### Table of electronic permittivity, bulk modulus and minimum direct gap for crystals of three elements

None of the values in this table are measured. The electronic permittivity, bulk modulus and minimum direct gap of these 7 crystals of three elements come from PBEsol calculations carried out in Quantum ESPRESSO.

```
crystal         structure  electronic relative permittivity  bulk modulus (GPa)  minimum direct gap (eV)
CdSO4                 I-4                             2.421               12.22                     4.11
BaNaF3   cubic perovskite                             2.509               62.43                     6.06
ZnCd2F6             P-3m1                             2.900              112.24                     3.34
CaIF               P4/nmm                             3.845               19.62                     4.16
BaCa2S3             P-3m1                             5.288               55.18                     2.44
NbCu3S4             P-43m                             6.860               46.72                     2.09
Hf2SN2           P6_3/mmc                             8.677              182.25                     1.94
```

Of all the crystals listed, BaNaF3 has the largest minimum direct gap (6.06 eV) and Hf2SN2 the smallest (1.94 eV). As a rule, the crystals with a higher electronic permittivity have a smaller minimum direct gap, though the rule is not strict. The tendency does not hold everywhere. Take BaNaF3 and CdSO4: BaNaF3 has the higher electronic permittivity, 2.509 against 2.421, but its minimum direct gap of 6.06 eV is larger than the 4.11 eV of CdSO4. Among the crystals that contain sulfur, of which there are 4, the minimum direct gap averages 2.65 eV. The rest of the table averages 4.52 eV.